Each row of the table is one of 10 films with (110) faces, and the columns give the mean nearest-neighbour distance, surface energy, band gap and electron affinity. These values were obtained by calculation with LDA in CP2K 2026.2.

| crystal | crystal structure | film | mean nearest-neighbour distance (Å) | surface energy (J/m²) | band gap (eV) | electron affinity (eV) |
|---|---|---|---|---|---|---|
| MgO(110) | zinc blende | 9.6 Å | 1.93 | 1.67 | 2.595 | 2.90 |
| Na2Se(110) | antifluorite | 14.5 Å | 2.85 | 0.46 | 1.868 | 2.94 |
| AlN(110) | zinc blende | 7.8 Å | 1.82 | 2.63 | 2.513 | 3.16 |
| GaAgSe2(110) | I-42d | 4.2 Å | 2.39 | 0.40 | 2.152 | 3.91 |
| AlAgSe2(110) | I-42d | 8.4 Å | 2.40 | 0.49 | 1.731 | 4.08 |
| InAs(110) | zinc blende | 10.8 Å | 2.61 | 0.64 | 0.604 | 4.32 |
| GaP(110) | zinc blende | 15.6 Å | 2.32 | 1.01 | 0.959 | 4.44 |
| GaN(110) | zinc blende | 9.7 Å | 1.90 | 2.15 | 1.609 | 4.47 |
| AlSb(110) | zinc blende | 11.0 Å | 2.63 | 0.73 | 0.514 | 4.49 |
| BP(110) | zinc blende | 14.4 Å | 1.92 | 2.41 | 0.273 | 5.38 |

As a rough rule, crystals with a larger electron affinity tend to have a smaller band gap. GaN(110) and InAs(110) run against this tendency. GaN(110) has the larger electron affinity of the two (4.47 eV and 4.32 eV), while its band gap is larger (1.609 eV and 0.604 eV). GaN(110) and AlSb(110) have nearly the same electron affinity, 4.47 eV and 4.49 eV, but clearly different band gap: 1.609 eV against 0.514 eV.